Computed density of states near the Fermi level and Fermi velocity of crystals of two elements

We ran vdW-DF3-opt2 calculations in Quantum ESPRESSO on 7 crystals of two elements, and the table shows the resulting density of states near the Fermi level and Fermi velocity. Before these calculations, all structures were relaxed with r2SCAN. The mean atomic mass is included for reference and is fixed by the formula, not by any calculation.

\begin{tabular}{lrrrr}
\hline
crystal & structure & DOS within 0.2 eV of the Fermi level (states/eV per atom) & mean Fermi velocity (×10⁵ m/s) & mean atomic mass (u) \\
\hline
VS & I4\_1md & 0.868 & 2.68 & 41.5 \\
NbS & I4\_1md & 0.581 & 4.50 & 62.5 \\
CuPd & CsCl type & 0.968 & 3.13 & 85.0 \\
GaSb & I-4m2 & 0.403 & 11.70 & 95.7 \\
TaS & I4\_1md & 0.495 & 5.11 & 106.5 \\
HgS & rock salt & 0.497 & 5.46 & 116.3 \\
NbAu2 & P6/mmm & 0.337 & 5.74 & 162.3 \\
\hline
\end{tabular}

The Fermi velocity ranges from 2.68 ×10⁵ m/s for VS up to 11.70 ×10⁵ m/s for GaSb. The density of states near the Fermi level and the Fermi velocity broadly move in opposite directions here, with a higher density of states near the Fermi level typically paired with a lower Fermi velocity. The tendency does not hold for CuPd and VS. Although the density of states near the Fermi level of CuPd is higher (0.968 states/eV per atom against 0.868 states/eV per atom), its Fermi velocity is higher than that of VS (3.13 ×10⁵ m/s against 2.68 ×10⁵ m/s). The series VS 2.68 ×10⁵ m/s, NbS 4.50 ×10⁵ m/s, TaS 5.11 ×10⁵ m/s replaces one element by the next heavier one in its group, and the Fermi velocity increases each time.